### Calculated change in volume per atom and distance to the site's neighbours for point defects in crystals that contain antimony

The values in the table are computed ones: the change in volume per atom and distance to the site's neighbours of 12 point defects in crystals that contain antimony, from rev-vdW-DF2 runs in CP2K.

| crystal | crystal structure | defect | change in volume (%) | mean distance to neighbours (Å) |
|---|---|---|---|---|
| SnSb2Te4 | R-3m | 6.25% P | -2.6 | 2.7135 |
| SnBiSbTe4 | R3m | Ge-doped, cell of 28 atoms | -2.1 | 3.1152 |
| In4SbP3 | P-43m | Si-doped, cell of 32 atoms | -1.7 | 2.5663 |
| Ge2BiSbTe5 | R3m | 5% As | -1.4 | 2.7917 |
| BiSbTe3 | P3m1 | 3.7% As | -1.0 | 3.1103 |
| LiSbS2 | C2/c | 25% Sn, +0.5% biaxial strain in the (100) plane | -0.6 | 2.7608 |
| Ca3Ag3SbAs2 | P-62m | Zn-doped, cell of 54 atoms | 0.1 | 3.1948 |
| LiSb | P4/mmm | Au-doped, cell of 32 atoms | 0.2 | 3.1399 |
| Ga2In3Sb5 | Cm | Si-doped, cell of 30 atoms | 0.4 | 2.6825 |
| PtSb2 | Pa-3 | 6.25% Pb | 0.9 | 2.8350 |
| Mo6SbS8 | R-3 | 6.25% Cl | 1.0 | 2.5662 |
| AlSb | Cmc2_1 | 25% Te, +0.5% biaxial strain in the (11-20) plane | 3.1 | 2.7392 |

AlSb with 25% Te has the largest change in volume per atom in the table, at 3.1 %, and SnSb2Te4 with 6.25% P has the smallest change in volume per atom, at -2.6 %. In this table the distance to the site's neighbours and the change in volume per atom show no clear relation to each other. Averaged over the 4 crystals that contain tellurium, the change in volume per atom is -1.8 %. For the remaining crystals the average is 0.4 %.